The table below lists the maximum gap near the Fermi level and outward shift of the neighbours of 12 nitrogen vacancies, calculated with PBEsol in VASP 6.6.1.

```
crystal     crystal structure                                                                                       defect  max. gap near the Fermi level (eV)  mean outward shift of neighbours (Å)
ScGaN2                   R-3m                                                                  N vacancy, cell of 27 atoms                               0.742                                 0.046
GaInN2                   P3m1  N vacancy (next to 1 Ga and 3 In), +1% biaxial strain in the (0001) plane, cell of 35 atoms                               1.127                                -0.075
AlGa5N6                  P3m1                                                    N vacancy (site 4 of 6), cell of 47 atoms                               1.864                                -0.071
ScInN2                   R-3m                                                                  N vacancy, cell of 27 atoms                               1.461                                 0.022
GaAl3N4                    Cm          N vacancy (site 2 of 4), −2.25% biaxial strain in the (001) plane, cell of 31 atoms                               1.973                                -0.061
Li3N                   P6/mmm                                                                  N vacancy, cell of 31 atoms                               0.263                                 0.170
GaIn3N4                  P3m1                                                    N vacancy (site 2 of 4), cell of 31 atoms                               0.683                                -0.076
ScAl2Ga3N6                 Cm                                          N vacancy (next to 2 Al and 2 Ga), cell of 35 atoms                               2.008                                -0.026
AlGa2N3                Cmc2_1                                                    N vacancy (site 3 of 3), cell of 23 atoms                               1.990                                -0.054
Sc2InN3                  Immm           N vacancy (site 1 of 2), +2.4% biaxial strain in the (001) plane, cell of 29 atoms                               0.887                                 0.068
Si2GeSn3N8                 Pm                                                    N vacancy (site 8 of 8), cell of 27 atoms                               0.676                                -0.158
GaAlN2                   P3m1                                                    N vacancy (site 4 of 6), cell of 47 atoms                               1.873                                -0.075
```

The largest outward shift of the neighbours belongs to the N vacancy in Li3N, at 0.170 Å. The smallest belongs to the N vacancy in Si2GeSn3N8, at -0.158 Å. No clear tendency links the maximum gap near the Fermi level to the outward shift of the neighbours in this table. For the 4 entries that contain scandium, the outward shift of the neighbours averages 0.028 Å. The remaining entries average -0.050 Å.